The following table contains calculated values of work function and density of states near the Fermi level for 14 films with (100) faces. The calculations were carried out in VASP 6.6.1 with vdW-DF-cx. For the relaxation of the crystal structures, which was done before these calculations, PBEsol had been used.

```
crystal         crystal structure                     film  work function (eV)  DOS within 0.2 eV of the Fermi level (states/eV per atom)
V2CoRhGe2(100)             Pmn2_1                    5.6 Å               4.645                                                      1.015
FeMoSi2(100)                 P2_1                    9.3 Å               4.033                                                      0.859
VCoB2(100)                  I-4m2                    7.4 Å               4.697                                                      0.716
IrO2(100)                  rutile                    9.0 Å               6.370                                                      0.714
TiMoSi2(100)               P2_1/m                    9.7 Å               4.080                                                      0.701
Ti2Si3Ge(100)                  C2                    4.2 Å               4.355                                                      0.656
ZrGa3(100)                 I4/mmm                    5.8 Å               4.207                                                      0.649
MnCoGe2(100)                 C2/m                    5.5 Å               4.350                                                      0.622
BaNiS2(100)                P4/nmm                   10.8 Å               4.017                                                      0.548
V5S2O8(100)                     –   11 Å, S at the surface               5.861                                                      0.491
V5Se2O8(100)                    –  11 Å, Se at the surface               5.176                                                      0.463
NiSi(100)                    Pnma                   10.2 Å               4.959                                                      0.431
InAu3(100)                   Pmmn                    9.4 Å               4.981                                                      0.413
BaPd2As2(100)              I4/mmm                    8.9 Å               3.776                                                      0.390
```

If the work function and the density of states near the Fermi level of the crystals are compared, no clear pattern is found.